### Distance to the site's neighbours, density of states near the Fermi level and change in volume per atom for a set of point defects in crystals that contain nitrogen

Using Quantum ESPRESSO 7.5 with PBE, I obtained distance to the site's neighbours, density of states near the Fermi level and change in volume per atom for 10 point defects in crystals that contain nitrogen. These are listed in the table.

```
crystal	crystal structure	defect	mean distance to neighbours (Å)	DOS within 0.4 eV of the Fermi level (states/eV per atom)	change in volume (%)
Zr2CN	R-3m	25% B	2.35	0.26	1.446
Zr3Ti4N7	Immm	25% Sn	2.35	0.38	6.782
HfNb5N6	P-6m2	16.7% O	2.30	0.29	0.826
ZrHfTiN3	I4mm	16.7% O	2.30	0.38	0.253
ZrN	I4/mmm	25% C, −0.75% biaxial strain in the (001) plane	2.28	0.28	1.069
ZrHf2N2	R-3m	25% Ti	2.24	0.45	-1.779
ZrAlN2	P-3m1	25% C	2.21	0.21	4.014
TaNb2V3N6	P-6m2	16.7% C	2.20	0.33	0.985
AlTlNi6N2	P4/mmm	16.7% Zn	2.07	0.62	6.492
B3PN2	P3m1	25% O	1.81	0.06	-0.263
```

In this table, knowing the density of states near the Fermi level of a crystal tells me little about its distance to the site's neighbours.